**Point defects in crystals that contain indium: defect formation energy and maximum shift of a host atom**

Using the unnamed code with PBEsol, the defect formation energy and maximum shift of a host atom were calculated for 10 point defects in crystals that contain indium. The table below shows what came out.

```
crystal,crystal structure,defect,defect formation energy (eV),max. shift of a host atom (Å)
EuIn2As2,P6_3/mmc,"As interstitial, cell of 31 atoms",1.6,2.135
Al2In2PN3,Cm,"Al-on-P antisite, cell of 32 atoms",3.9,0.244
In4SbAs2P,Cmmm,"P interstitial, cell of 33 atoms",0.7,0.475
Ga2In6As7P,Pm,"P interstitial, cell of 33 atoms",2.2,1.316
AlIn5Sb6,Pmm2,"In-on-Sb antisite (site 3 of 4), cell of 24 atoms",1.3,0.050
GaInS2,–,"Ga vacancy, sheet, cell of 35 atoms",2.5,1.314
In2Co3S2,R-3m,"H interstitial, cell of 29 atoms",0.0,0.205
Na3InP2O8,C2/m,"O vacancy (site 1 of 3), cell of 41 atoms",4.5,0.245
Sc6InCd,P-6m2,"C interstitial, cell of 25 atoms",-2.0,0.064
Al3InN4,P3m1,"N vacancy (site 3 of 4), cell of 31 atoms",5.3,0.070
```

The defect formation energy spans a range from -2.0 eV for the C interstitial in Sc6InCd up to 5.3 eV for the N vacancy in Al3InN4. These are the lowest and highest values in the table. It is natural to ask whether the defect formation energy and the maximum shift of a host atom are linked. For the crystals in this table, there is no clear sign that they are. We can split the table into two groups. The 3 crystals that contain aluminium have an average defect formation energy of 3.5 eV, and the other crystals average 1.4 eV. Each defect is neutral, and its energy is counted for atoms exchanged with the pure elements.